For 13 crystals of space group P4/mbm, the formation energy, density and volume per atom given here come from MACE-MPA-0 calculations run in MACE 0.3.16. The mean atomic mass is not a calculated result but follows from the formula.

| crystal | formation energy (eV/atom) | density (g/cm³) | volume per atom (Å³) | mean atomic mass (u) |
|---|---|---|---|---|
| GaTlTeSe | -0.4893 | 6.5 | 30.5 | 120.2 |
| CsGeI3 | -0.9853 | 4.5 | 43.7 | 117.2 |
| MnW2B2 | -0.4187 | 14.1 | 10.5 | 88.8 |
| Mo3B2 | -0.3775 | 9.0 | 11.4 | 61.9 |
| Sr2ZrHfO6 | -3.4716 | 6.3 | 14.2 | 54.1 |
| MnMo2B2 | -0.4523 | 8.5 | 10.5 | 53.7 |
| SrSnO3 | -2.3679 | 6.2 | 13.7 | 50.9 |
| MgSc2Ga2 | -0.5265 | 4.2 | 20.1 | 50.7 |
| Sr2ZrSnO6 | -2.8872 | 5.7 | 14.0 | 48.1 |
| LiTaO3 | -2.7857 | 6.7 | 11.7 | 47.2 |
| NaSbO3 | -1.6933 | 5.4 | 11.9 | 38.5 |
| MnCr2B2 | -0.4660 | 6.8 | 8.8 | 36.1 |
| LiNbO3 | -2.5292 | 4.2 | 11.8 | 29.6 |

The series MnCr2B2 6.8 g/cm³, MnMo2B2 8.5 g/cm³, MnW2B2 14.1 g/cm³ replaces one element by the next in its group, and the density increases each time. Where the density is higher, the volume per atom is mostly smaller. GaTlTeSe and LiNbO3 go against this tendency: GaTlTeSe has the higher density (6.5 g/cm³ against 4.2 g/cm³), yet its volume per atom is larger (30.5 Å³ against 11.8 Å³). The higher density of GaTlTeSe compared with LiNbO3 comes from heavier atoms, not from closer packing. The mean atomic mass is 120.2 u against 29.6 u, which outweighs the larger volume per atom of GaTlTeSe. Averaged over the 4 crystals that contain boron, the density is 9.6 g/cm³, compared with 5.5 g/cm³ for the rest.